Let us work through a set of 7 point defects in crystals that contain sulfur. Their maximum atomic spin moment and maximum gap near the Fermi level were calculated with GPAW with local orbitals at the PBE level and are listed below.

```
crystal	crystal structure	defect	max. spin moment of an atom (μB)	max. gap near the Fermi level (eV)
MgZnSeS	P3m1	8.33% Fe	3.17	0.601
BaPbS2O8	Pmc2_1	S vacancy (site 2 of 2), cell of 23 atoms	0.60	1.876
W2MoSe3S3	–	11.1% I, sheet	0.58	1.038
CdSbS2Cl	Pnma	25% Se	0.34	1.196
Mg2SnS4	Pnma	Au-doped, cell of 28 atoms	0.29	0.476
GaInS3	Cm	16.7% Cd	0.28	0.355
HfSnS4	Imma	P-doped, cell of 24 atoms	0.26	0.213
```

Comparing the columns, crystals with a larger maximum gap near the Fermi level mostly have a larger maximum atomic spin moment as well. An exception appears with CdSbS2Cl with 25% Se and MgZnSeS with 8.33% Fe. Although CdSbS2Cl with 25% Se has the larger maximum gap near the Fermi level (1.196 eV against 0.601 eV), its maximum atomic spin moment of 0.34 μB is smaller than the 3.17 μB of MgZnSeS with 8.33% Fe. The maximum atomic spin moment ranges from 0.26 μB for P-doped HfSnS4 up to 3.17 μB for MgZnSeS with 8.33% Fe.